Computed minimum direct gaps: crystals that contain tungsten

This page collects calculated minimum direct gaps for 10 crystals that contain tungsten. The calculations were carried out in GPAW 26.7.0 at the HSE06@PBE level. The crystal structures had been relaxed with r2SCAN+rVV10 before these calculations. No calculation is needed for the mean atomic mass, which is given by the formula.

| crystal | structure | mean atomic mass (u) | minimum direct gap (eV) |
|---|---|---|---|
| W4Te7Se | Pm | 142.3 | 1.2 |
| WMo3Te8 | Pmm2 | 124.4 | 1.2 |
| WMoTe3Se | P2_1/m | 123.6 | 1.3 |
| W2Te2SeS | P3m1 | 122.3 | 1.5 |
| W2Mo2Te5Se3 | P3m1 | 119.5 | 1.2 |
| W2Mo2TeSe7 | Cm | 103.3 | 1.6 |
| W2MoO6 | P3m1 | 62.2 | 2.0 |
| WMo3S8 | Pmm2 | 60.7 | 2.0 |
| WCl6 | Im-3m | 56.6 | 3.4 |
| WMoO6 | Pmn2_1 | 47.0 | 3.9 |

Averaged over the 6 crystals that contain tellurium, the minimum direct gap is 1.3 eV. For the remaining crystals, the average is 2.8 eV. Crystals with a higher mean atomic mass tend to have a smaller minimum direct gap. WMoTe3Se and W2Mo2Te5Se3 go against this. Although the mean atomic mass of WMoTe3Se (123.6 u) is higher than that of W2Mo2Te5Se3 (119.5 u), a larger minimum direct gap is obtained for WMoTe3Se: 1.3 eV against 1.2 eV.

It should be kept in mind that some of these crystals exist only on paper. Calculations of this kind do not establish whether they can be made.